# Calculated band gap and electron affinity for films that contain oxygen

Listed below are 14 films that contain oxygen together with their band gap and electron affinity, each obtained from a PBE calculation in Quantum ESPRESSO.

```
crystal          crystal structure                     film  band gap (eV)  electron affinity (eV)
KClO3(100)                    Pnma                   13.8 Å           5.35                     1.2
K2O(0001)                      P-3                   13.6 Å           0.20                     1.5
Sr2HfO4(010)                  Pbam                   10.3 Å           2.82                     1.6
K4I2O(100)                  I4/mmm                   13.4 Å           1.05                     1.8
ZnBeO2(11-20)                 P3m1                    5.9 Å           2.57                     3.6
ZrO2(100)                 P4_2/mnm                   12.3 Å           3.69                     3.8
ScInCdO4(11-20)                R3m                    3.5 Å           1.85                     4.2
SiGeN2O(010)                    Cc                    8.5 Å           2.25                     4.3
MgCd3O4(010)                    Cm                    5.3 Å           1.21                     4.5
ScInO3(11-20)                  R3c                    5.5 Å           1.96                     4.5
Zn3SO2(110)                 Cmc2_1                   10.4 Å           1.69                     4.7
Hf2SeO3(100)                     –  10 Å, Se at the surface           0.99                     4.7
ZnP2O6(001)                   C2/c                    4.7 Å           2.75                     5.5
HfSnO4(010)                   Cmmm                   13.8 Å           1.73                     5.5
```

A mean electron affinity of 1.5 eV is found for the 3 crystals that contain potassium, and one of 4.3 eV for those that do not. The electron affinity and the band gap do not appear to be related in any consistent way here.